For 13 crystals of space group C2/c, the table gives the band gap on the k-point mesh and maximum atomic spin moment as calculated with r2SCAN in VASP 6.6.1. PBE+U supplies the relaxed structures on which these calculations rest. Gaps under 0.1 eV are given as zero.

\begin{tabular}{lrr}
\hline
crystal & gap on the k-point mesh (eV) & max. spin moment of an atom (μB) \\
\hline
CaV2GeO8 & 2.99 & 0.0 \\
Ta2Zn2NiO8 & 2.70 & 1.7 \\
KV2AgO6 & 2.05 & 0.0 \\
BaAlCoF7 & 2.00 & 2.8 \\
Ba3MnO4F & 1.27 & 3.5 \\
Ba3CoRuO6 & 0.73 & 2.6 \\
KMnFeF6 & 0.63 & 4.6 \\
CaNbCoO5 & 0.57 & 3.0 \\
NaMnMo2O8 & 0.43 & 3.7 \\
CaCr4O7 & 0.23 & 2.9 \\
CrCu2F5 & 0.00 & 3.0 \\
NbMn2NiO8 & 0.00 & 3.0 \\
VMnFeO4 & 0.00 & 4.0 \\
\hline
\end{tabular}

On average, the maximum atomic spin moment is 3.8 μB for the 5 crystals that contain manganese and 2.0 μB for the others. Where the band gap on the k-point mesh is larger, the maximum atomic spin moment tends to be smaller. KMnFeF6 and CrCu2F5 break the tendency. The band gap on the k-point mesh is larger for KMnFeF6 (0.63 eV, against 0.00 eV), while the maximum atomic spin moment is larger for KMnFeF6 (4.6 μB, against 3.0 μB).